### Data brief: maximum zone-centre phonon frequency without LO shift, Fermi velocity, lattice parameter a and density of states near the Fermi level of crystals of the CsCl type

Calculated values of maximum zone-centre phonon frequency without LO shift, Fermi velocity, lattice parameter a and density of states near the Fermi level are given for 8 crystals of the CsCl type. The calculations used HSE06 in the unnamed plane-wave code.

```
crystal  max. phonon at Γ, no LO shift (cm⁻¹)  mean Fermi velocity (×10⁵ m/s)   a (Å)  DOS within 0.2 eV of the Fermi level (states/eV per atom)
AlNi                                      292                           9.603  2.8668                                                        0.3
AlRu                                      317                           6.757  2.9725                                                        0.6
VMo                                       307                           7.980  3.0414                                                        0.5
AlPt                                      217                          11.327  3.0651                                                        0.3
PtRu                                      166                           6.289  3.0737                                                        0.9
AgRu                                      226                           4.334  3.1162                                                        1.3
NiSn                                      124                           7.656  3.1605                                                        0.4
TaPd                                       88                           4.353  3.2100                                                        1.1
```

On the whole, the lattice parameter a falls as the maximum zone-centre phonon frequency without LO shift rises. AlRu and AlNi run against this: AlRu has the higher maximum zone-centre phonon frequency without LO shift (317 cm⁻¹ against 292 cm⁻¹), yet its lattice parameter a is larger, 2.9725 Å against 2.8668 Å.

Of the entries, 3 contain aluminium. Their mean lattice parameter a is 2.9681 Å, compared with 3.1204 Å for the others. The largest lattice parameter a belongs to TaPd and the smallest lattice parameter a to AlNi.